Here we collect the surface energy, ionisation energy and band gap of 10 films that contain aluminium. The values come from calculations with PBE, run in ABINIT 10.8.3.

\begin{tabular}{lrrrrr}
\hline
crystal & crystal structure & film & surface energy (J/m²) & ionisation energy (eV) & band gap (eV) \\
\hline
AlN(10-10) & wurtzite & 13.5 Å & 2.17 & 5.6 & 2.67 \\
RbAlO2(010) & Pna2\_1 & 11.9 Å & 1.05 & 4.5 & 2.81 \\
AlB2P3(110) & Cmc2\_1 & 15.5 Å & 1.11 & 5.0 & 0.92 \\
Al2Ga2AsP3(010) & Cm & 3.9 Å & 0.57 & 5.8 & 2.04 \\
AlGaB2N4(11-20) & P3m1 & 7.2 Å & 0.69 & 5.1 & 2.13 \\
Al4C3(10-11) & R-3m & 5.8 Å & 1.47 & 4.3 & 1.68 \\
GaAl3N4(010) & Cm & 4.7 Å & 2.17 & 5.4 & 1.78 \\
AlGaIn2N4(010) & Cm & 5.0 Å & 1.50 & 5.3 & 0.70 \\
AlH3(11-20) & R-3c & 9.0 Å & 0.57 & 6.6 & 1.98 \\
AlGa3AsP3(010) & Cm & 3.9 Å & 0.56 & 5.6 & 1.91 \\
\hline
\end{tabular}

RbAlO2(010) has the largest band gap in the table, 2.81 eV. AlGaIn2N4(010) has the smallest, 0.70 eV. The surface energy and the band gap show no clear relation in this table.